Computed minimum direct gaps of crystals that contain oxygen

For 9 crystals that contain oxygen, the minimum direct gaps given here were obtained from calculations with PBEsol, performed in Elk 10.4.9. Prior to these calculations, the structures were relaxed with PBE. Of the quantities listed, the mean atomic mass alone is taken from the formula and not from the calculations.

```
crystal	structure	minimum direct gap (eV)	mean atomic mass (u)
CeTeO	half-Heusler	0.75	95
La2SeO2	P-3m1	2.41	78
LaLuO3	P3m1	4.26	72
PbZrO3	cubic perovskite	2.35	69
PbTiO3	cubic perovskite	1.61	61
LaOF	half-Heusler	4.82	58
WO3	P4/nmm	0.54	58
ZrHfSnO6	P3m1	2.95	54
GeO2	rutile	1.14	35
```

The values given here reveal no systematic dependence of the minimum direct gap on the mean atomic mass.